# Band gap, mean nearest-neighbour distance and shear modulus calculated for crystals of four elements

We calculated the band gap, mean nearest-neighbour distance and shear modulus of 16 crystals of four elements with PBE+D3(BJ), using the unnamed plane-wave code, and collect the results in the table below.

| crystal | band gap (eV) | mean nearest-neighbour distance (Å) | shear modulus (GPa) |
|---|---|---|---|
| ZrHf2Se5S (Cm) | 0.28 | 2.626 | 26.8 |
| HfSn3Se2S6 (C2/m) | 0.39 | 2.589 | 21.2 |
| HfSnSeS3 (C2/m) | 0.00 | 2.572 | 21.2 |
| NbSnSe2S2 (P3m1) | 0.00 | 2.571 | 24.7 |
| Zr2HfSe2S4 (Cm) | 0.47 | 2.571 | 27.1 |
| NaLiNb2Br12 (Pc) | 1.46 | 2.551 | 7.4 |
| ZrNb2SnS8 (P3m1) | 0.00 | 2.517 | 30.6 |
| PtSnSe2S2 (C2/m) | 0.24 | 2.485 | 23.8 |
| ZrHf2PtS8 (P-1) | 0.50 | 2.477 | 26.1 |
| NbSeSBr2 (Cm) | 1.04 | 2.459 | 15.5 |
| NbWMo2S8 (P-6m2) | 0.00 | 2.418 | 41.0 |
| NbW2MoS8 (Pmm2) | 0.00 | 2.411 | 42.8 |
| Ba2ZrHfO6 (P4/mmm) | 3.41 | 2.267 | 99.2 |
| Sr2ZrHfO6 (P4/mmm) | 3.56 | 2.238 | 96.2 |
| Ba2ScNbO6 (Fm-3m) | 2.78 | 2.196 | 95.6 |
| Ba2LaNbO6 (C2/m) | 3.17 | 2.180 | 42.8 |

Of all entries, the shear modulus is highest for Ba2ZrHfO6, at 99.2 GPa, and lowest for NaLiNb2Br12, at 7.4 GPa. The shear modulus and the mean nearest-neighbour distance are inversely correlated: where the shear modulus is higher, the mean nearest-neighbour distance is usually smaller. This trend is not without exceptions. ZrHf2Se5S has a higher shear modulus than NbSeSBr2 (26.8 GPa against 15.5 GPa), yet its mean nearest-neighbour distance is larger (2.626 Å against 2.459 Å). Separating the 4 crystals that contain oxygen from the rest gives mean values of the shear modulus of 83.5 GPa and 25.7 GPa, respectively.